A table of point defects in crystals that contain silicon and their change in volume per atom and distance to the site's neighbours

This table collects 8 point defects in crystals that contain silicon together with their change in volume per atom and distance to the site's neighbours. The values come from calculations with GFN1-xTB, run in tblite 0.8.0.

```
crystal    crystal structure                                                              defect  change in volume (%)  mean distance to neighbours (Å)
Si4PbC5                 P3m1                                          As-doped, cell of 30 atoms                   4.2                           2.3020
Si4Sn                   C2/m                                          Bi-doped, cell of 30 atoms                   0.6                           2.7012
SiGe                      Cm                   8.33% As, −1% biaxial strain in the (10-10) plane                   0.4                           2.5082
Si6GeC5                   Cm                                                            5.56% Ga                   0.2                           2.0563
Si5Ge3Sn2                R3m                                                            16.7% Sb                  -0.5                           2.5813
Si5Sn                  I-4m2                                          Sb-doped, cell of 30 atoms                  -0.7                           2.6148
Si3Ge                   Cmcm  C-doped, +2.4% biaxial strain in the (010) plane, cell of 32 atoms                  -2.9                           2.0634
Si7Sn                    R3m                    14.3% Co, +1% biaxial strain in the (0001) plane                 -13.0                           2.3696
```

The distance to the site's neighbours does not follow the change in volume per atom in any clear way for these crystals. The crystals that contain tin, 4 in all, have a mean distance to the site's neighbours of 2.5667 Å, while the other crystals have a mean of 2.2325 Å.